**Shear modulus and density computed for crystals with the rock-salt structure**

What follows are calculated shear modulus and density for 12 crystals with the rock-salt structure. I did the calculations in VASP at the SCAN level.

| crystal | shear modulus (GPa) | density (g/cm³) |
|---|---|---|
| TaC | 231.1 | 14.6 |
| ZrC | 171.7 | 6.6 |
| HfN | 168.3 | 14.1 |
| ZrN | 155.7 | 7.3 |
| LiF | 61.2 | 2.7 |
| SnSe | 32.1 | 6.1 |
| PbTe | 26.8 | 8.1 |
| InSe | 15.1 | 6.4 |
| RbF | 14.6 | 3.9 |
| CsF | 11.4 | 4.7 |
| KI | 6.9 | 3.1 |
| CsI | 4.8 | 3.7 |

- TaC comes out on top in density at 14.6 g/cm³, while LiF sits at the bottom with 2.7 g/cm³.
- As far as I can see, density and shear modulus tend to rise together here.
- CsF and LiF don't fit the trend. Although CsF has the higher density (4.7 g/cm³ versus 2.7 g/cm³), its shear modulus is lower: 11.4 GPa against 61.2 GPa.
- A further case is PbTe compared with ZrC. With 8.1 g/cm³ against 6.6 g/cm³, PbTe has a higher density, though its shear modulus is lower, at 26.8 GPa for PbTe and 171.7 GPa for ZrC.
- For the 3 crystals that contain fluorine I get a mean density of 3.8 g/cm³, against 7.8 g/cm³ for all the others.